For 6 point defects in crystals that contain oxygen, maximum gap near the Fermi level, substitution energy and change in volume per atom were calculated with AM05 using SIESTA. The results are given below.

| crystal | crystal structure | defect | max. gap near the Fermi level (eV) | substitution energy (eV) | change in volume (%) |
|---|---|---|---|---|---|
| ZnBeO2 | I-42d | Bi-doped, cell of 32 atoms | 1.742 | 4.835 | 5.42 |
| LiAg3O2 | Ibam | Cd-doped, cell of 24 atoms | 0.348 | 2.304 | 4.67 |
| ZnO | zinc blende | Pd-doped, cell of 32 atoms | 0.397 | 4.353 | 1.43 |
| Ba3Nb2O8 | R-3m | Hf-doped, cell of 26 atoms | 4.360 | 1.712 | 1.00 |
| MgZn2CdO4 | Pmm2 | Ga-doped, −3% biaxial strain in the (100) plane, cell of 32 atoms | 0.929 | -1.706 | -0.63 |
| Cu2O | Pn-3m | N-doped, cell of 24 atoms | 0.508 | 2.120 | -0.76 |

The highest substitution energy in the table belongs to Bi-doped ZnBeO2 (4.835 eV), the lowest to Ga-doped MgZn2CdO4 (-1.706 eV). On the whole, substitution energy follows change in volume per atom. Entries with a larger change in volume per atom mostly show a higher substitution energy. Cd-doped LiAg3O2 and Pd-doped ZnO deviate from this tendency. Cd-doped LiAg3O2 has the larger change in volume per atom of the two (4.67 % against 1.43 %), yet its substitution energy is lower than that of Pd-doped ZnO (2.304 eV against 4.353 eV). The energies listed are those of neutral defects, where atoms are exchanged with the pure elements.